Calculated maximum atomic spin moment and maximum gap near the Fermi level of point defects in crystals that contain oxygen

The data set covers 9 point defects in crystals that contain oxygen. Their maximum atomic spin moment and maximum gap near the Fermi level are computed values, from revPBE calculations run in SIESTA 5.4.2. Structures were taken as relaxed with PBEsol prior to the calculations reported here.

```
crystal    crystal structure                                      defect  max. spin moment of an atom (μB)  max. gap near the Fermi level (eV)
Si2N2O                Cmc2_1                   F-doped, cell of 30 atoms                               0.2                               3.932
MgZnO2                  Pmmm                  Au-doped, cell of 48 atoms                               0.4                               0.616
LaSc2BiO6                 R3           Bi interstitial, cell of 31 atoms                               0.5                               0.661
GaIn3O6                   R3  In vacancy (site 1 of 3), cell of 39 atoms                               0.5                               1.456
LuBO3                   R-3c                                    16.7% Zn                               0.2                               4.714
V2AlAuO7                  C2                  Mo-doped, cell of 33 atoms                               0.3                               1.519
SiO2                P4_12_12            H interstitial, cell of 25 atoms                               0.9                               4.081
BaSrTi2O6                 Cm  Ti vacancy (site 2 of 2), cell of 29 atoms                               0.7                               1.715
SrTiO3      cubic perovskite                                     16.7% N                               0.7                               0.678
```

LuBO3 with 16.7% Zn has the largest maximum gap near the Fermi level of all entries, at 4.714 eV. At the other end is Au-doped MgZnO2, with 0.616 eV. Within this table, maximum atomic spin moment and maximum gap near the Fermi level show no clear relationship.